### Sheets that contain gallium and their calculated electron affinity and band gap

The following table summarizes the electron affinity and band gap of 8 sheets that contain gallium, as calculated with SIESTA at the PBE+D3(BJ) level.

| crystal | form | electron affinity (eV) | band gap (eV) |
|---|---|---|---|
| GaSBr | single layer | 4.780 | 1.452 |
| GaInSeS | single layer | 4.363 | 1.488 |
| GaIn2Se3 | single layer | 4.132 | 1.761 |
| Ga2SeS | 4 layers | 3.935 | 1.376 |
| GaSe | 4 layers | 3.864 | 1.182 |
| Ga4Te2SeS | single layer | 3.853 | 1.529 |
| GaTe | 2 layers | 3.462 | 1.350 |
| GaS | single layer | 3.414 | 2.503 |

Among the crystals considered, GaSBr has the largest electron affinity, at 4.780 eV, while the smallest electron affinity, 3.414 eV, is obtained for GaS. When the band gap is compared with the electron affinity, no clear pattern emerges. For GaTe and GaS, the electron affinity is practically identical, at 3.462 eV and 3.414 eV, whereas the band gap differs markedly, at 1.350 eV and 2.503 eV.